Formation energy, Young's modulus, transverse speed of sound and Poisson's ratio for crystals of space group C2 that contain sulfur

The table gives formation energy, Young's modulus, transverse speed of sound and Poisson's ratio for 14 crystals of space group C2 that contain sulfur, calculated with PBEsol in the unnamed plane-wave code.

| crystal | formation energy (eV/atom) | Young's modulus (GPa) | transverse speed of sound (km/s) | Poisson's ratio |
|---|---|---|---|---|
| Na2Al2SeS3 | −1.167 | 30 | 2.12 | 0.353 |
| AlGaP2S8 | −0.467 | 41 | 2.53 | 0.206 |
| In2Ag2SeS3 | −0.421 | 43 | 1.73 | 0.379 |
| Li2Ga2Se3S | −0.925 | 47 | 2.14 | 0.304 |
| Al2Ag2Se3S | −0.619 | 48 | 1.92 | 0.354 |
| Al2Au2SeS3 | −0.583 | 51 | 1.75 | 0.336 |
| Zn2Cd4TeS5 | −0.625 | 56 | 2.05 | 0.347 |
| InCuSeS | −0.400 | 58 | 1.99 | 0.353 |
| Lu4S5O | −2.232 | 82 | 2.11 | 0.340 |
| Al2Cu2TeS3 | −0.666 | 86 | 2.78 | 0.321 |
| Ga2Cu2TeS3 | −0.490 | 89 | 2.59 | 0.308 |
| Al2Cu2SeS3 | −0.778 | 91 | 2.96 | 0.324 |
| Ga4Cu2P2Se3S | −0.457 | 97 | 2.74 | 0.293 |
| Ga4Cu2P2SeS3 | −0.508 | 103 | 2.95 | 0.293 |

The formation energy ranges from −2.232 eV/atom for Lu4S5O to −0.400 eV/atom for InCuSeS. There is no clear relation between the transverse speed of sound and the formation energy in this table. For Li2Ga2Se3S and Lu4S5O the transverse speed of sound is nearly equal, 2.14 km/s against 2.11 km/s, whilst the formation energy is −0.925 eV/atom against −2.232 eV/atom.